Calculations with r2SCAN+rVV10 in the unnamed plane-wave code were carried out for 13 crystals that contain germanium, and the resulting minimum direct gaps are collected in the table. The crystal structures had been relaxed beforehand with rVV10, a different method from the one used here. The column with the mean atomic mass is derived from the formula, not from the calculated results.

| crystal | structure | mean atomic mass (u) | minimum direct gap (eV) |
|---|---|---|---|
| GeCl2 | CdI2 type | 47.84 | 2.857 |
| GeSnO2 | Cm | 55.83 | 2.064 |
| Ge3SnI8 | R-3m | 112.65 | 1.988 |
| GeSnO4 | P-3m1 | 42.56 | 1.984 |
| GeSnO2 | P4/nmm | 55.83 | 1.199 |
| GePbSe2 | P4mm | 109.44 | 0.857 |
| GeSnBi4S8 | C2/m | 91.70 | 0.810 |
| MgGeSe2 | P4mm | 63.72 | 0.763 |
| GeSb2Te2S2 | R3m | 90.78 | 0.673 |
| GaGeSnSbS5 | P3m1 | 60.35 | 0.599 |
| HfTiGe2Te8 | Cm | 116.03 | 0.416 |
| ZnGeO2 | Pmma | 42.50 | 0.321 |
| GeSb2Te2Se2 | Cm | 104.18 | 0.250 |

The smallest minimum direct gap is obtained for GeSb2Te2Se2 (0.250 eV) and the largest minimum direct gap for GeCl2 (2.857 eV). No clear relation between mean atomic mass and minimum direct gap is seen in this table.

Of the crystals listed, 3 contain tellurium. Their mean minimum direct gap is 0.446 eV, against 1.344 eV for the remainder. GeSnO4 and ZnGeO2 have almost the same mean atomic mass (42.56 u and 42.50 u), but clearly differ in minimum direct gap (1.984 eV and 0.321 eV).